We calculated the minimum direct gaps of 10 crystals that contain barium with PBE, using FLEUR MaX-R8.1. The results are collected in the table. Structural relaxation was done beforehand, with r2SCAN. The mean atomic mass in the table is not a result of the calculations. It follows directly from the formula. Keep in mind that such calculations cannot tell us whether every one of these crystals can actually be made. Some are known only on paper.

| crystal | mean atomic mass (u) | minimum direct gap (eV) |
|---|---|---|
| BaTiAl2O6 (R32) | 33.52 | 1.675 |
| BaZrAl2O6 (I-42m) | 37.85 | 3.029 |
| BaSrTi2O6 (I4mm) | 41.67 | 1.857 |
| Ba2SrTi3O9 (Cmmm) | 43.32 | 1.958 |
| BaH2 (Pnma) | 46.45 | 3.385 |
| BaH2 (P6_3/mmc) | 46.45 | 2.820 |
| BaHfAl2O6 (P4/mmm) | 46.58 | 2.592 |
| BaSrCl2F2 (Imma) | 55.64 | 5.650 |
| BaSrZrHfO6 (P2/m) | 59.07 | 3.572 |
| CsBaBr3 (Pnma) | 101.99 | 4.417 |

As a rule, the mean atomic mass is higher where the minimum direct gap is larger, though the rule is not strict. One exception is BaZrAl2O6. Its minimum direct gap is larger than that of Ba2SrTi3O9 (3.029 eV against 1.958 eV), and still its mean atomic mass, at 37.85 u, is lower than that of Ba2SrTi3O9, at 43.32 u. Averaged over the 3 crystals that contain titanium, the minimum direct gap is 1.830 eV. The remaining crystals give a mean of 3.638 eV.